# Crystals of space group Fmmm: density and volume per atom

The density and volume per atom of 16 crystals of space group Fmmm were computed with PBE in VASP 6.6.1. The table collects the results. The mean atomic mass follows directly from the formula and was not calculated.

| crystal | density (g/cm³) | mean atomic mass (u) | volume per atom (Å³) |
|---|---|---|---|
| Ir | 20.78 | 192 | 15.4 |
| AlClF2 | 2.61 | 25 | 16.0 |
| Li | 0.57 | 7 | 20.1 |
| Al3Si2B | 2.17 | 25 | 18.8 |
| Te | 6.57 | 128 | 32.3 |
| Pt | 19.95 | 195 | 16.2 |
| La2O | 6.90 | 98 | 23.6 |
| Be2SeO4 | 2.37 | 23 | 16.1 |
| Na2Pt3S4 | 6.44 | 84 | 21.8 |
| Sn | 7.19 | 119 | 27.4 |
| Cd | 7.99 | 112 | 23.4 |
| Zn | 6.60 | 65 | 16.4 |
| WSe2 | 8.30 | 114 | 22.8 |
| RbAs2 | 1.95 | 78 | 66.8 |
| BaCd3Se4 | 3.71 | 99 | 44.3 |
| Sc | 2.97 | 45 | 25.1 |

The density is highest for Ir and lowest for Li. Crystals with a higher mean atomic mass mostly have a higher density as well.

Compare Te and Cd. The mean atomic mass is 128 u for Te and 112 u for Cd. The density of Te, 6.57 g/cm³, is nevertheless lower than that of Cd, 7.99 g/cm³. The atoms of Te are heavier than those of Cd, yet Te is less dense. The reason is the space they occupy. The volume per atom is 32.3 Å³ for Te and 23.4 Å³ for Cd. Compared with measurement, PBE usually gives slightly larger volumes. As a result, the densities come out slightly too low.